## Elastic constant C11, bulk modulus and longitudinal speed of sound of crystals of space group I4/mcm from calculation

Calculations with HSE06 in the unnamed code supply the elastic constant C11, bulk modulus and longitudinal speed of sound of 8 crystals of space group I4/mcm, and the table collects the results. Mean atomic mass is included for comparison, but it comes from the formula and not from the calculations.

| crystal | C11 (GPa) | bulk modulus (GPa) | mean atomic mass (u) | longitudinal speed of sound (km/s) |
|---|---|---|---|---|
| Ir3Ge | 501 | 322.6 | 162.32 | 5.142 |
| Ta2Ni | 351 | 232.7 | 140.20 | 4.901 |
| RuSn2 | 243 | 141.3 | 112.83 | 4.978 |
| AlPd3 | 265 | 167.4 | 86.56 | 4.940 |
| CoMo2 | 473 | 292.6 | 83.61 | 6.700 |
| RuGe2 | 308 | 179.6 | 82.11 | 5.743 |
| CoGe2 | 321 | 162.7 | 68.06 | 5.524 |
| V2Co | 338 | 236.2 | 53.61 | 6.459 |

A general trend links the two properties, in that a higher elastic constant C11 usually comes with a higher bulk modulus. Compare Ta2Ni with V2Co: Ta2Ni has the higher elastic constant C11, 351 GPa against 338 GPa, while its bulk modulus of 232.7 GPa is lower than the 236.2 GPa of V2Co.